### Band gap, longitudinal speed of sound and transverse speed of sound, crystals that contain gallium

Listed here are 8 crystals that contain gallium and their band gap, longitudinal speed of sound and transverse speed of sound, each value calculated by VASP with PBE.

```json
[
  {"crystal": "Sc3GaN4", "structure": "R-3m", "band gap (eV)": 0.5, "longitudinal speed of sound (km/s)": 8.465, "transverse speed of sound (km/s)": 4.81},
  {"crystal": "Ga3AlN4", "structure": "P3m1", "band gap (eV)": 2.1, "longitudinal speed of sound (km/s)": 7.799, "transverse speed of sound (km/s)": 4.53},
  {"crystal": "Al4GaAs2P3", "structure": "Imm2", "band gap (eV)": 1.4, "longitudinal speed of sound (km/s)": 6.497, "transverse speed of sound (km/s)": 3.74},
  {"crystal": "MnGaCo2", "structure": "Heusler", "band gap (eV)": 0.0, "longitudinal speed of sound (km/s)": 5.974, "transverse speed of sound (km/s)": 3.18},
  {"crystal": "GaIn3N4", "structure": "P-43m", "band gap (eV)": 0.0, "longitudinal speed of sound (km/s)": 5.698, "transverse speed of sound (km/s)": 3.05},
  {"crystal": "GaAs", "structure": "wurtzite", "band gap (eV)": 0.2, "longitudinal speed of sound (km/s)": 4.731, "transverse speed of sound (km/s)": 2.81},
  {"crystal": "Ga3InSb2As2", "structure": "Amm2", "band gap (eV)": 0.0, "longitudinal speed of sound (km/s)": 4.059, "transverse speed of sound (km/s)": 2.34},
  {"crystal": "Ga2InBSb4", "structure": "P3m1", "band gap (eV)": 0.0, "longitudinal speed of sound (km/s)": 3.845, "transverse speed of sound (km/s)": 2.17}
]
```

A higher longitudinal speed of sound generally goes with a larger band gap here, though not in every case. MnGaCo2 and GaAs go against this: MnGaCo2 has the higher longitudinal speed of sound (5.974 km/s against 4.731 km/s) but the smaller band gap (0.0 eV against 0.2 eV). For the 3 crystals that contain indium, mean band gap is 0.0 eV. For all others it is 0.8 eV.